Here are calculated ionisation energy, minimum direct gap, layer spacing and electron affinity for 6 sheets that contain tungsten. The calculations were done with optB88-vdW in CP2K 2026.2.

| crystal | form | ionisation energy (eV) | minimum direct gap (eV) | layer spacing (Å) | electron affinity (eV) |
|---|---|---|---|---|---|
| WTe2 | 3 layers | 4.71 | 0.91 | 7.2150 | 3.80 |
| W2Se3S | 2 layers | 5.00 | 1.47 | 6.5593 | 3.77 |
| WSe2 | 5 layers | 5.08 | 1.45 | 6.6775 | 3.96 |
| WMoSe4 | 2 layers | 5.30 | 1.35 | 6.6676 | 4.05 |
| WS2 | turned 180°, S over a hollow | 5.57 | 1.81 | 6.3202 | 4.16 |
| WMoBr4O4 | 2 layers | 6.90 | 0.79 | 8.5238 | 6.21 |

On the whole, minimum direct gap falls as layer spacing rises in this table, with some exceptions. One case against the trend: for WSe2 the layer spacing is 6.6775 Å and the minimum direct gap is 1.45 eV, for WMoSe4 the layer spacing is 6.6676 Å and the minimum direct gap is 1.35 eV. The larger layer spacing here comes with the larger minimum direct gap. Averaged over the 3 crystals that contain selenium, the layer spacing is 6.6348 Å, against 7.3530 Å for the rest.